This table collects calculated lattice parameter a and minimum optical phonon frequency for 15 crystals of space group I-42m that contain sulfur. The calculations used r2SCAN and were carried out in the unnamed code.

| crystal | a (Å) | min. optical phonon at Γ (cm⁻¹) |
|---|---|---|
| AlGaIn2S4 | 7.876 | -65.14 |
| Zr2HfTiS8 | 6.177 | -39.22 |
| MgCd2HgS4 | 5.826 | 41.86 |
| Cu2HgGeS4 | 5.507 | 44.46 |
| GaCd2CuS4 | 5.557 | 63.86 |
| ZnCu2PbS4 | 5.509 | 69.75 |
| ScGaCu2S4 | 5.493 | 74.79 |
| MgCu2SnS4 | 5.523 | 75.88 |
| Zn2InCuS4 | 5.454 | 82.65 |
| Zn2AlCuS4 | 5.342 | 86.85 |
| Zn2GaCuS4 | 5.357 | 87.40 |
| AlGaCu2S4 | 5.249 | 91.79 |
| GaCu2BS4 | 4.993 | 101.15 |
| LiMg2InS4 | 5.692 | 108.10 |
| Be2GaCuS4 | 5.076 | 125.79 |

Crystals with a higher minimum optical phonon frequency tend to have a smaller lattice parameter a, though not without exception. LiMg2InS4 is an exception to this: its minimum optical phonon frequency is higher than that of ScGaCu2S4 (108.10 cm⁻¹ against 74.79 cm⁻¹), yet its lattice parameter a is larger (5.692 Å against 5.493 Å). Moving down the group in Zn2AlCuS4 86.85 cm⁻¹, Zn2GaCuS4 87.40 cm⁻¹, Zn2InCuS4 82.65 cm⁻¹, the minimum optical phonon frequency does not follow a monotonic course.

Negative entries in the phonon table denote imaginary frequencies. Their presence shows that the structure is not stable in this form.